Computed transverse speed of sound and Young's modulus of crystals of space group Pm

This table lists transverse speed of sound and Young's modulus for 16 crystals of space group Pm. All values were calculated with MACE-MPA-0 in MACE.

```
crystal,transverse speed of sound (km/s),Young's modulus (GPa)
Sb3As5Te6,1.6,43.53
MgZn2SnO4,2.0,53.13
Ag2PdSn,1.4,56.64
K2Y2SO3,2.9,77.45
MnZn2CdO4,2.3,80.65
Al3InO6,2.8,97.05
ReMoSbS2,2.4,122.78
GdYH2O4,3.1,141.81
ZrTiNb2O8,3.2,150.96
Ba2Sc4ZrNbO12,3.3,155.91
PdIr3SiGe3,2.3,178.54
NiPd2IrSi4,2.9,183.92
Co3PdSi2Ge2,3.1,187.71
HfTi2TaO8,3.4,205.86
Hf3Nb2Cr3N8,3.0,238.60
ZrNbSi2,4.0,246.02
```

The Young's modulus ranges from 43.53 GPa for Sb3As5Te6 to 246.02 GPa for ZrNbSi2. Where the Young's modulus is higher, the transverse speed of sound is usually higher too. PdIr3SiGe3 and K2Y2SO3 run against this tendency. The Young's modulus of PdIr3SiGe3 is higher, at 178.54 GPa against 77.45 GPa. Yet its transverse speed of sound is lower, at 2.3 km/s against 2.9 km/s. For the 4 crystals that contain silicon, the Young's modulus averages 199.05 GPa. For all others it averages 118.70 GPa.